For 13 crystals that contain germanium, I calculated the volume per atom and density with rVV10, using VASP. The values are collected below. The mean atomic mass requires no calculation beyond the formula itself.

| crystal | volume per atom (Å³) | density (g/cm³) | mean atomic mass (u) |
|---|---|---|---|
| Si4GeC3 (P3m1) | 13.745 | 3.34 | 27.6 |
| Lu2Ge2O5 (P-3m1) | 14.408 | 7.37 | 63.9 |
| MgCd3Ge2O6 (P4mm) | 15.177 | 5.50 | 50.2 |
| GeSnO2 (P4mm) | 16.796 | 5.52 | 55.8 |
| GeSnO2 (Cmc2_1) | 17.002 | 5.45 | 55.8 |
| Si2GeC (P-6m2) | 22.068 | 2.65 | 35.2 |
| Zn2SiGeSe6 (R3) | 23.221 | 5.04 | 70.5 |
| Ge2SeS (Pmn2_1) | 23.563 | 4.52 | 64.1 |
| SiGe2Sn (P-4m2) | 26.166 | 4.63 | 73.0 |
| Ge4Te2SeS (Pm) | 27.144 | 5.02 | 82.1 |
| GeTe (rock salt) | 28.391 | 5.86 | 100.1 |
| Ge2Te (P2_1/m) | 29.319 | 5.15 | 91.0 |
| GeTe (R-3m) | 30.159 | 5.51 | 100.1 |

There is a general tendency for the mean atomic mass to be higher in crystals whose volume per atom is larger, with some departures. This does not hold for Si2GeC and Lu2Ge2O5. Although the volume per atom of Si2GeC is larger (22.068 Å³ compared with 14.408 Å³), its mean atomic mass is lower (35.2 u compared with 63.9 u). For the 4 crystals that contain tellurium, the volume per atom averages 28.753 Å³. The remaining crystals average 19.127 Å³.